Using the unnamed code with r2SCAN, I obtained basal-plane Drude plasma energy, mean nearest-neighbour distance, phonon-limited resistivity at 300 K and c-axis product of resistivity and mean free path for 12 crystals of space group P-3m1. These are listed in the table.

```json
[
  {"crystal": "Y3Sb2S", "basal-plane Drude plasma energy (eV)": 3.7, "mean nearest-neighbour distance (Å)": 2.968, "resistivity from phonons at 300 K (μΩ cm)": 39.9, "c-axis product of resistivity and mean free path (×10⁻¹⁶ Ω m²)": 52.3},
  {"crystal": "Sc3Sb2S", "basal-plane Drude plasma energy (eV)": 3.6, "mean nearest-neighbour distance (Å)": 2.801, "resistivity from phonons at 300 K (μΩ cm)": 41.4, "c-axis product of resistivity and mean free path (×10⁻¹⁶ Ω m²)": 53.9},
  {"crystal": "ZrTa2C3", "basal-plane Drude plasma energy (eV)": 6.3, "mean nearest-neighbour distance (Å)": 2.252, "resistivity from phonons at 300 K (μΩ cm)": 20.9, "c-axis product of resistivity and mean free path (×10⁻¹⁶ Ω m²)": 10.6},
  {"crystal": "Zr2CN", "basal-plane Drude plasma energy (eV)": 3.7, "mean nearest-neighbour distance (Å)": 2.321, "resistivity from phonons at 300 K (μΩ cm)": 30.7, "c-axis product of resistivity and mean free path (×10⁻¹⁶ Ω m²)": 8.5},
  {"crystal": "Al3NiCu2", "basal-plane Drude plasma energy (eV)": 6.8, "mean nearest-neighbour distance (Å)": 2.503, "resistivity from phonons at 300 K (μΩ cm)": 6.3, "c-axis product of resistivity and mean free path (×10⁻¹⁶ Ω m²)": 12.9},
  {"crystal": "Al3NiRu2", "basal-plane Drude plasma energy (eV)": 5.4, "mean nearest-neighbour distance (Å)": 2.521, "resistivity from phonons at 300 K (μΩ cm)": 3.6, "c-axis product of resistivity and mean free path (×10⁻¹⁶ Ω m²)": 15.9},
  {"crystal": "Nb2Mo", "basal-plane Drude plasma energy (eV)": 8.1, "mean nearest-neighbour distance (Å)": 2.775, "resistivity from phonons at 300 K (μΩ cm)": 9.0, "c-axis product of resistivity and mean free path (×10⁻¹⁶ Ω m²)": 5.4},
  {"crystal": "La3Sb2S", "basal-plane Drude plasma energy (eV)": 3.1, "mean nearest-neighbour distance (Å)": 3.143, "resistivity from phonons at 300 K (μΩ cm)": 47.6, "c-axis product of resistivity and mean free path (×10⁻¹⁶ Ω m²)": 50.7},
  {"crystal": "TiAl", "basal-plane Drude plasma energy (eV)": 5.2, "mean nearest-neighbour distance (Å)": 2.781, "resistivity from phonons at 300 K (μΩ cm)": 41.2, "c-axis product of resistivity and mean free path (×10⁻¹⁶ Ω m²)": 31.9},
  {"crystal": "Y3Mg2Sn", "basal-plane Drude plasma energy (eV)": 2.1, "mean nearest-neighbour distance (Å)": 3.188, "resistivity from phonons at 300 K (μΩ cm)": 45.3, "c-axis product of resistivity and mean free path (×10⁻¹⁶ Ω m²)": 20.7},
  {"crystal": "In3Au2", "basal-plane Drude plasma energy (eV)": 7.8, "mean nearest-neighbour distance (Å)": 2.811, "resistivity from phonons at 300 K (μΩ cm)": 15.7, "c-axis product of resistivity and mean free path (×10⁻¹⁶ Ω m²)": 11.6},
  {"crystal": "In3Ir2", "basal-plane Drude plasma energy (eV)": 5.9, "mean nearest-neighbour distance (Å)": 2.726, "resistivity from phonons at 300 K (μΩ cm)": 17.6, "c-axis product of resistivity and mean free path (×10⁻¹⁶ Ω m²)": 17.2}
]
```

On the whole, a larger c-axis product of resistivity and mean free path goes with a lower basal-plane Drude plasma energy in this table. An exception is In3Ir2: its c-axis product of resistivity and mean free path (17.2 ×10⁻¹⁶ Ω m²) is larger than that of Zr2CN (8.5 ×10⁻¹⁶ Ω m²), yet its basal-plane Drude plasma energy (5.9 eV) is higher than that of Zr2CN (3.7 eV). Another exception concerns Y3Sb2S and Y3Mg2Sn: Y3Sb2S has the larger c-axis product of resistivity and mean free path (52.3 ×10⁻¹⁶ Ω m² against 20.7 ×10⁻¹⁶ Ω m²), yet its basal-plane Drude plasma energy is higher than that of Y3Mg2Sn (3.7 eV against 2.1 eV). Down the group, the c-axis product of resistivity and mean free path drops from one member to the next: Sc3Sb2S 53.9 ×10⁻¹⁶ Ω m², Y3Sb2S 52.3 ×10⁻¹⁶ Ω m², La3Sb2S 50.7 ×10⁻¹⁶ Ω m². The largest value of c-axis product of resistivity and mean free path in this set, 53.9 ×10⁻¹⁶ Ω m², is that of Sc3Sb2S. The smallest, 5.4 ×10⁻¹⁶ Ω m², is that of Nb2Mo. The 3 crystals that contain sulfur have a mean c-axis product of resistivity and mean free path of 52.3 ×10⁻¹⁶ Ω m². The others have a mean of 15.0 ×10⁻¹⁶ Ω m².